Computed values of band gaps, crystals of space group Amm2 that contain chlorine

Listed below are the band gaps of 6 crystals of space group Amm2 that contain chlorine, as calculated with TPSS in VASP. Before these calculations, all structures were relaxed with PBEsol. The column with the mean atomic mass needs no calculation, since the formula alone determines it.

| crystal | band gap (eV) | mean atomic mass (u) |
|---|---|---|
| Li5PS4Cl2 | 2.9 | 22 |
| Ag5PS4Cl2 | 1.6 | 64 |
| K5PS4Cl2 | 3.1 | 35 |
| SnPbSbCl | 0.0 | 121 |
| CdSnSbCl | 0.0 | 97 |
| GeSnSbCl | 0.0 | 87 |

The mean band gap is 2.5 eV for the 3 crystals that contain sulfur and 0.0 eV for all others. On the whole, a higher mean atomic mass tends to come with a smaller band gap. An exception: K5PS4Cl2 has a mean atomic mass of 35 u and Li5PS4Cl2 one of 22 u, so the mean atomic mass of K5PS4Cl2 is higher. Even so, the band gap of K5PS4Cl2 (3.1 eV) is larger than that of Li5PS4Cl2 (2.9 eV).